The band gap, density of states near the Fermi level and mean nearest-neighbour distance of 9 crystals that contain selenium were calculated with r2SCAN, using the unnamed code, and are collected in the table. The mean atomic mass is not a calculated result. It follows from the formula.

```
crystal                 band gap (eV)  mean atomic mass (u)  DOS within 0.2 eV of the Fermi level (states/eV per atom)  mean nearest-neighbour distance (Å)
CdCu2SiSeO3 (Cm)                 0.00                 49.32                                                        0.1                                1.899
Ni3Se4 (C2/m)                    0.00                 70.28                                                        0.6                                2.412
Ni2SeS (P-6m2)                   0.00                 57.10                                                        0.6                                2.412
NiSe2 (Pnnm)                     0.00                 72.21                                                        0.6                                2.439
TiSe (NiAs type)                 0.00                 63.42                                                        0.6                                2.600
ZnPtTeSe (P4/mmm)                0.00                116.76                                                        0.3                                2.728
NaSc2AgTe2Se2 (P4/mmm)           0.00                 79.24                                                        0.2                                2.856
HgPbSeS (P4/mmm)                 0.00                129.71                                                        0.2                                2.859
In4Se3S (Pm-3m)                  0.00                 91.03                                                        0.5                                2.908
```

Crystals with a larger mean nearest-neighbour distance mostly have a higher mean atomic mass as well. The tendency does not hold for TiSe and Ni3Se4. Although TiSe has the larger mean nearest-neighbour distance of the two (2.600 Å, 2.412 Å), its mean atomic mass of 63.42 u is lower than the 70.28 u of Ni3Se4. The mean nearest-neighbour distance ranges from 1.899 Å for CdCu2SiSeO3 to 2.908 Å for In4Se3S. With almost equal mean nearest-neighbour distances, 2.856 Å for NaSc2AgTe2Se2 and 2.859 Å for HgPbSeS, the two still differ clearly in mean atomic mass (79.24 u, 129.71 u).